### Calculated mean nearest-neighbour distance and density for crystals that contain copper

The table lists 8 crystals that contain copper together with their mean nearest-neighbour distance and density. All values were calculated with MACE-MPA-0 in MACE.

\begin{tabular}{lrrr}
\hline
crystal & structure & mean nearest-neighbour distance (Å) & density (g/cm³) \\
\hline
CuAu2Ge3 & P-3m1 & 2.6235 & 9.9 \\
NiCuAg4Sn2 & Pm & 2.8057 & 9.4 \\
AlNiCu3 & Cm & 2.5430 & 7.4 \\
AlCu4 & R-3m & 2.5664 & 7.4 \\
Nb5Cu4Si4 & I4/m & 2.4364 & 7.3 \\
BaCu4Pb3Te8 & I4mm & 2.7820 & 6.9 \\
CaCu3Ru4O12 & Im-3 & 1.9861 & 6.5 \\
AlIn2Cu3O6 & P-3m1 & 1.9282 & 5.8 \\
\hline
\end{tabular}

The mean nearest-neighbour distance and the density tend to move together. A crystal with a larger mean nearest-neighbour distance usually has a higher density as well. The tendency does not hold everywhere. Take BaCu4Pb3Te8 and AlNiCu3. The mean nearest-neighbour distance of BaCu4Pb3Te8 is 2.7820 Å and that of AlNiCu3 is 2.5430 Å, so BaCu4Pb3Te8 has the larger mean nearest-neighbour distance. Even so, the density of BaCu4Pb3Te8 is lower than that of AlNiCu3, 6.9 g/cm³ compared with 7.4 g/cm³.